# Volumes per atom of crystals with the spinel structure from calculation

We calculated the volumes per atom of 10 crystals with the spinel structure with PET-OMat-S, using UPET, and collect the results in the table below. The mean atomic mass is determined by the composition and is therefore not an outcome of the calculations.

<table>
<tr><th>crystal</th><th>mean atomic mass (u)</th><th>volume per atom (Å³)</th></tr>
<tr><td>Mg2SiO4</td><td>20</td><td>9.7</td></tr>
<tr><td>TiFe2O4</td><td>32</td><td>11.5</td></tr>
<tr><td>GaFe2O4</td><td>35</td><td>10.7</td></tr>
<tr><td>ZrFe2O4</td><td>38</td><td>12.6</td></tr>
<tr><td>Cr2FeS4</td><td>41</td><td>17.7</td></tr>
<tr><td>CoNi2S4</td><td>44</td><td>14.7</td></tr>
<tr><td>ZnGa2S4</td><td>48</td><td>19.2</td></tr>
<tr><td>HfFe2O4</td><td>51</td><td>12.4</td></tr>
<tr><td>Sc2MnSe4</td><td>66</td><td>24.8</td></tr>
<tr><td>Mn2ZnTe4</td><td>98</td><td>27.2</td></tr>
</table>

Among the crystals considered, Mn2ZnTe4 has the largest volume per atom (27.2 Å³), whereas Mg2SiO4 has the smallest volume per atom (9.7 Å³). A higher mean atomic mass is, for most of the crystals, accompanied by a larger volume per atom.

Comparing HfFe2O4 and Cr2FeS4 shows a deviation from this behaviour, since HfFe2O4 combines a higher mean atomic mass (51 u against 41 u) with a volume per atom that is smaller (12.4 Å³ against 17.7 Å³). A mean volume per atom of 11.4 Å³ is found for the 5 crystals that contain oxygen, and one of 20.7 Å³ for all others.